**Crystals of space group Immm: density of states near the Fermi level and volume per atom**

The table lists density of states near the Fermi level and volume per atom for 13 crystals of space group Immm, calculated with PBEsol in Quantum ESPRESSO 7.5. The mean atomic mass depends only on the formula of a crystal and is therefore not part of the calculated results.

```
crystal,mean atomic mass (u),DOS within 0.2 eV of the Fermi level (states/eV per atom),volume per atom (Å³)
Ni2Pd,74.60,1.607,11.928
Cr3P4,39.98,0.545,11.880
Zr3CN2,52.28,0.286,12.105
Ru2MoB4,48.76,0.471,9.124
AgPt2SbO4,85.47,0.858,13.072
Ni2Pt,104.16,1.440,12.076
Cu2Pt,107.39,0.416,12.646
Ta2NbC3,81.81,0.314,10.972
Zr2Ti2CrN5,40.02,0.392,10.302
ZnHg2TeSe2,125.35,0.463,22.735
Ni2Au,104.79,1.648,12.623
MgAlB4,15.75,0.133,8.854
VPt2,147.03,0.680,14.132
```

- Among these crystals, ZnHg2TeSe2 has the largest volume per atom, 22.735 Å³, and MgAlB4 has the smallest, 8.854 Å³.
- There is a general tendency for a larger volume per atom to go with a higher mean atomic mass.
- The comparison of Cr3P4 with Ru2MoB4 runs against the tendency: the volume per atom of Cr3P4 is larger (11.880 Å³ against 9.124 Å³), whereas its mean atomic mass is lower (39.98 u against 48.76 u).
- Although the volume per atom of Cr3P4 (11.880 Å³) is close to that of Ni2Pt (12.076 Å³), the two differ noticeably in mean atomic mass, with 39.98 u against 104.16 u.